## Table of net spin moment per atom and band gap on the k-point mesh for crystals that contain manganese

The table below lists net spin moment per atom and band gap on the k-point mesh for 11 crystals that contain manganese, calculated with r2SCAN in VASP 6.6.1. Before the calculations, each structure was relaxed with PBE+U. A gap below 0.1 eV counts as zero. The mean atomic mass needs no calculation. It is fixed by the formula.

| crystal | net moment per atom (μB) | gap on the k-point mesh (eV) | mean atomic mass (u) |
|---|---|---|---|
| Ta2Mn2Ni2O9 (P-3c1) | 0.0 | 1.7 | 48.88 |
| Mn2FeP2O8 (P2_1/c) | 0.0 | 1.2 | 27.36 |
| Mn2Te3O8 (C2/c) | 0.0 | 2.2 | 47.74 |
| MnCd6O8 (Fm-3m) | 0.2 | 0.6 | 57.16 |
| Sr6Mn3SnO14 (Amm2) | 0.4 | 0.0 | 43.05 |
| Sr3Mn2SbO8 (Pmm2) | 0.5 | 0.0 | 44.46 |
| CaMnO3 (Pnma) | 0.6 | 0.8 | 28.60 |
| MnCrSb2O6 (R3) | 0.7 | 0.0 | 44.64 |
| Mn4Pb2O9F2 (C2/m) | 0.7 | 0.0 | 48.01 |
| Mn3AgF10 (Fddd) | 0.9 | 0.4 | 33.05 |
| Nb2Mn2Fe2O9 (P-3c1) | 1.2 | 0.0 | 36.76 |

Band gap on the k-point mesh and net spin moment per atom tend to move in opposite directions: where band gap on the k-point mesh is larger, net spin moment per atom is usually smaller. Mn3AgF10 and Sr6Mn3SnO14 run against this tendency. Mn3AgF10 has the larger band gap on the k-point mesh, 0.4 eV against 0.0 eV, yet its net spin moment per atom is larger: 0.9 μB against 0.4 μB.